Below are 11 silicon vacancies. For each one the table gives the maximum shift of a host atom and outward shift of the neighbours, as calculated with PBE in VASP 6.6.1.

```
crystal     crystal structure                                                                 defect  max. shift of a host atom (Å)  mean outward shift of neighbours (Å)
CaSi2                  P4_332                                           Si vacancy, cell of 23 atoms                           0.36                                -0.207
HfCo2Si2               I4/mmm  Si vacancy, −1.5% biaxial strain in the (001) plane, cell of 24 atoms                           0.20                                -0.149
SiO2                       C2                             Si vacancy (site 3 of 4), cell of 23 atoms                           0.78                                -0.084
Zr2TiPtSi4                 Pm       Si vacancy (next to 2 Pt, 2 Si, 2 Ti and 3 Zr), cell of 31 atoms                           0.20                                -0.061
LaMnSi                 P4/nmm                                           Si vacancy, cell of 23 atoms                           0.09                                -0.048
Ti3TaSi4                 Pmmm                             Si vacancy (site 1 of 2), cell of 31 atoms                           0.14                                -0.035
Pt2Si                  I4/mmm                                           Si vacancy, cell of 23 atoms                           0.03                                -0.035
CoNi2Si6                P-3m1                            Si vacancy (next to 4 Ni), cell of 35 atoms                           0.06                                 0.034
SrSi2                I4_1/amd                                           Si vacancy, cell of 29 atoms                           0.13                                 0.066
Si                        R-3                             Si vacancy (site 1 of 2), cell of 31 atoms                           0.70                                 0.116
Si2Ge                      Cm                             Si vacancy (site 2 of 8), cell of 23 atoms                           0.87                                 0.220
```

For these crystals, maximum shift of a host atom and outward shift of the neighbours do not follow each other in any clear way. Of all entries, the Si vacancy in Si2Ge has the largest outward shift of the neighbours at 0.220 Å, and the Si vacancy in CaSi2 has the smallest outward shift of the neighbours at -0.207 Å.